The table below gives the volume per atom and minimum optical phonon frequency of 8 crystals that contain germanium. All values come from SevenNet-l3i5 calculations carried out in SevenNet 0.13.0.

| crystal | structure | volume per atom (Å³) | min. optical phonon at Γ (cm⁻¹) |
|---|---|---|---|
| ZrHfGe2O8 | Pmm2 | 10.4 | -341.02 |
| Ge6TeSe2S3 | P4/mmm | 22.4 | -160.01 |
| GeBi2Te2Se2 | Imm2 | 31.7 | -102.93 |
| Pd6Si5Ge | P4mm | 15.0 | 30.47 |
| ZrSi5Ge6 | C2 | 22.9 | 40.70 |
| CoIrSi2Ge2 | R-3m | 15.1 | 78.19 |
| SrZrCo4Ge4 | C2/m | 15.9 | 84.57 |
| ZnGeN2 | R3m | 11.9 | 121.42 |

Across the table, the volume per atom and the minimum optical phonon frequency vary without a recognizable pattern. Negative entries in the phonon table stand for imaginary frequencies. Wherever one appears, the structure is unstable in the form given. Calculations of this kind do not show whether all of these crystals can be made. Some of them exist only on paper.